## Calculated formation energy and volume per atom of crystals of space group P3m1

The formation energy and volume per atom of 10 crystals of space group P3m1 were calculated with PET-OMAD-S in UPET 0.3.1 and are listed below. Unlike the other columns, the mean atomic mass is not a result of the calculations but of the formula.

```
crystal   formation energy (eV/atom)  volume per atom (Å³)  mean atomic mass (u)
Al3InN4                      -1.0421                  11.7                 31.47
NaLiSe2                      -0.8205                  21.9                 46.97
ZrPbSbN                      -0.5517                  23.3                108.55
TiTaWC3                      -0.5472                  10.4                 74.78
AlGa7As8                     -0.3218                  22.7                 69.65
ZnPbTeSe                     -0.3133                  31.6                119.79
B4SbN3                       -0.2872                   8.7                 25.88
GaIn3P4                      -0.2246                  24.1                 67.26
AuBiS2                        0.0088                  26.2                117.52
Si3C                          0.2425                  14.5                 24.07
```

Crystals with a higher mean atomic mass mostly have a larger volume per atom as well. TiTaWC3 and NaLiSe2 go against this. TiTaWC3 has the higher mean atomic mass (74.78 u against 46.97 u), yet its volume per atom is smaller: 10.4 Å³ against 21.9 Å³. The 3 crystals that contain nitrogen have a mean volume per atom of 14.6 Å³, the others one of 21.6 Å³.